**Calculated formation energy, band gap and density for crystals of space group C2**

The table below holds calculated values of formation energy, band gap and density for 9 crystals of space group C2. All of them come from rev-vdW-DF2 runs in CP2K.

```
crystal       formation energy (eV/atom)  band gap (eV)  density (g/cm³)
Li2Ga2SeS3                        -1.085            2.5              3.2
Li2Ga2Se3S                        -0.963            2.0              3.8
ZnCdAs2S6                         -0.328            1.3              3.9
Tc2N3F3                           -0.859            0.0              4.9
In2SeS2                           -0.599            0.0              5.1
In2TeS2                           -0.470            0.0              5.3
Cd4Hg2Te4SeS                      -0.406            0.0              6.1
Re2N3F3                           -0.980            0.0              7.8
Os2N3F3                           -0.554            0.0              8.2
```

In most pairs of crystals, the one with the higher density has the smaller band gap. Crystals that contain sulfur (6 of them) reach a mean density of 4.6 g/cm³, against 7.0 g/cm³ for the rest.